The following table gathers calculated Poisson's ratio, lattice thermal conductivity at 300 K, density and elastic constant C11 for 6 crystals of space group P-3m1 that contain arsenic. The calculations were performed in UPET at the PET-OMAD-S level.

| crystal | Poisson's ratio | lattice thermal conductivity at 300 K (W/(m K)) | density (g/cm³) | C11 (GPa) |
|---|---|---|---|---|
| SrMg2As2 | 0.20 | 6 | 3.869 | 96 |
| CaMg2As2 | 0.21 | 5 | 3.460 | 103 |
| BaMg2As2 | 0.22 | 5 | 4.208 | 88 |
| SrZn2As2 | 0.25 | 5 | 5.602 | 116 |
| CaZn2As2 | 0.26 | 4 | 5.232 | 129 |
| CaCd2As2 | 0.27 | 2 | 5.870 | 107 |

The lattice thermal conductivity at 300 K and the Poisson's ratio broadly move in opposite directions: where the one is higher, the other is usually lower. The extremes of Poisson's ratio are found in CaCd2As2 (0.27) and SrMg2As2 (0.20). Replacing one element by the one below it in the same group does not change the Poisson's ratio in a consistent direction, as the series CaMg2As2 0.21, SrMg2As2 0.20, BaMg2As2 0.22 shows.